Listed below are the Young's modulus and maximum zone-centre phonon frequency without LO shift of 8 crystals that contain sodium. The numbers come from calculations with PET-OMat-S as the method and UPET as the code.

| crystal | structure | Young's modulus (GPa) | max. phonon at Γ, no LO shift (cm⁻¹) |
|---|---|---|---|
| Na4NiPdAs4 | C2/m | 36 | 314.83 |
| Na6LiAgS4 | C2/m | 37 | 500.17 |
| CsNaNbSe2 | P3m1 | 23 | 238.19 |
| Na6WPbO8 | P2 | 93 | 730.96 |
| Na3BiO4 | I-42m | 42 | 593.06 |
| Na2VF6 | P-31m | 57 | 573.28 |
| Na2Al2SiGe | P4mm | 56 | 350.67 |
| KNa2As | Heusler | 28 | 153.29 |

Crystals with a higher maximum zone-centre phonon frequency without LO shift tend to have a higher Young's modulus as well. The maximum zone-centre phonon frequency without LO shift of Na6LiAgS4 is higher than that of Na2Al2SiGe, 500.17 cm⁻¹ compared with 350.67 cm⁻¹, and still its Young's modulus is lower: 37 GPa for Na6LiAgS4, 56 GPa for Na2Al2SiGe. The maximum zone-centre phonon frequency without LO shift spans from 153.29 cm⁻¹ for KNa2As to 730.96 cm⁻¹ for Na6WPbO8.